The table below lists the volume per atom and longitudinal speed of sound of 11 crystals of space group Cm that contain arsenic, all of which I calculated with GFN1-xTB in tblite.

```
crystal        volume per atom (Å³)  longitudinal speed of sound (km/s)
Al6As5P                       21.58                               5.425
Al6SbAsP4                     21.81                               6.091
Al5GaAs5P                     21.92                               5.237
Al2Ga2InAs2P3                 22.71                               5.258
AlGa3InAs3P2                  23.22                               4.816
AlGa4InAs5P                   23.55                               4.524
Ga6SbAsP4                     23.68                               5.032
Ga4SbAs5                      23.70                               4.250
AlGa3SbAs2P                   24.13                               4.578
Ga4SbAsP2                     24.30                               4.769
In6SbAsP4                     27.82                               4.159
```

The longitudinal speed of sound ranges from 4.159 km/s for In6SbAsP4 to 6.091 km/s for Al6SbAsP4. Where one crystal has a larger volume per atom than another, its longitudinal speed of sound is usually lower. Compare Ga4SbAsP2 and AlGa4InAs5P. Although the volume per atom of Ga4SbAsP2 (24.30 Å³) is larger than that of AlGa4InAs5P (23.55 Å³), the longitudinal speed of sound of Ga4SbAsP2 (4.769 km/s) is higher than that of AlGa4InAs5P (4.524 km/s). Averaged over the 7 crystals that contain aluminium, the longitudinal speed of sound comes to 5.133 km/s, against 4.553 km/s for the rest. In the series Al6SbAsP4 6.091 km/s, Ga6SbAsP4 5.032 km/s, In6SbAsP4 4.159 km/s a single element is replaced by the next one down its group each time, and each replacement lowers the longitudinal speed of sound.